Listed here are 10 crystals of space group P-6m2 that contain nitrogen with their c-axis product of resistivity and mean free path, transverse speed of sound and formation energy, calculated with PBEsol in VASP.

```
crystal   c-axis product of resistivity and mean free path (×10⁻¹⁶ Ω m²)  transverse speed of sound (km/s)  formation energy (eV/atom)
ZrTaN2                                                               7.5                              3.93                     -1.6005
TiNb2CN2                                                            12.4                              4.83                     -1.0765
Ta2MoN3                                                             16.1                              3.94                     -1.0490
Nb2VCN2                                                             56.3                              5.08                     -0.9481
TiMo2CN2                                                            51.4                              5.49                     -0.9279
NbMo2CN2                                                            16.4                              5.27                     -0.7681
TaMo2CN2                                                            13.1                              4.69                     -0.7518
NbW2CN2                                                             12.7                              4.33                     -0.7133
TaW2CN2                                                             12.5                              4.01                     -0.6885
W2MoN3                                                               6.2                              3.47                     -0.3908
```

The transverse speed of sound is highest for TiMo2CN2 and lowest for W2MoN3. Crystals with a higher transverse speed of sound mostly have a larger c-axis product of resistivity and mean free path as well.

The tendency does not hold for TiNb2CN2 and Ta2MoN3. Although the transverse speed of sound of TiNb2CN2 is higher (4.83 km/s against 3.94 km/s), its c-axis product of resistivity and mean free path is smaller (12.4 ×10⁻¹⁶ Ω m² against 16.1 ×10⁻¹⁶ Ω m²). For the 7 crystals that contain carbon, the mean transverse speed of sound is 4.81 km/s, against 3.78 km/s for the rest.